Calculated with PBEsol in VASP: effective electron mass, minimum direct gap and density for 6 crystals that contain copper.

```
crystal      structure  electron mass (mₑ)  minimum direct gap (eV)  density (g/cm³)
YCu3Bi2O6         C2/m                 1.7                    1.609              6.7
NaLi2CuO2         I4mm                 1.2                    2.795              3.2
ScAlCu2O4        P-3m1                 0.6                    2.192              4.8
Cs6CuAuO2        P-6m2                 0.5                    1.494              4.9
LaCuTeO         P4/nmm                 0.4                    1.091              7.3
CaCu2SiSeS3         Cm                 0.3                    1.705              3.9
```

- The density of LaCuTeO, 7.3 g/cm³, is the highest in the table. That of NaLi2CuO2, 3.2 g/cm³, is the lowest.
- Crystals with a larger minimum direct gap mostly have a lower density, with some exceptions.
- YCu3Bi2O6 and Cs6CuAuO2 go against this: YCu3Bi2O6 has the larger minimum direct gap (1.609 eV against 1.494 eV) but the higher density (6.7 g/cm³ against 4.9 g/cm³).